## Band gaps of crystals that contain calcium

For 11 crystals that contain calcium, the band gaps were calculated with LDA (VWN) in FLEUR MaX-R8.1 and are given in the table. All structures had been relaxed with PBE before the values were calculated. The mean atomic mass column follows directly from the formula, not from the calculations.

| crystal | structure | band gap (eV) | mean atomic mass (u) |
|---|---|---|---|
| Ca2CdGe | Fmmm | 0.00 | 66 |
| CaGa4 | I4/mmm | 0.00 | 64 |
| CaIrS2O | Cmcm | 0.00 | 62 |
| Ca2CdSnS4 | P4/mmm | 0.00 | 55 |
| CaLiY6 | P-6m2 | 0.00 | 73 |
| CaMnSe2 | I4_1/amd | 0.66 | 63 |
| Ca2PbO4 | Pbam | 1.38 | 50 |
| Ca2Ta2O7 | Fd-3m | 2.29 | 50 |
| CaMgO2 | P4/mmm | 3.01 | 24 |
| CaMgO2 | Fd-3m | 3.84 | 24 |
| SrCaCl4 | R-3m | 4.73 | 45 |

The mean atomic mass mostly decreases as the band gap increases. This does not hold for CaMnSe2 and Ca2CdSnS4. The band gap of CaMnSe2 is larger, 0.66 eV against 0.00 eV, while its mean atomic mass is higher, 63 u against 55 u.

With LDA (VWN), band gaps are usually obtained smaller than those measured.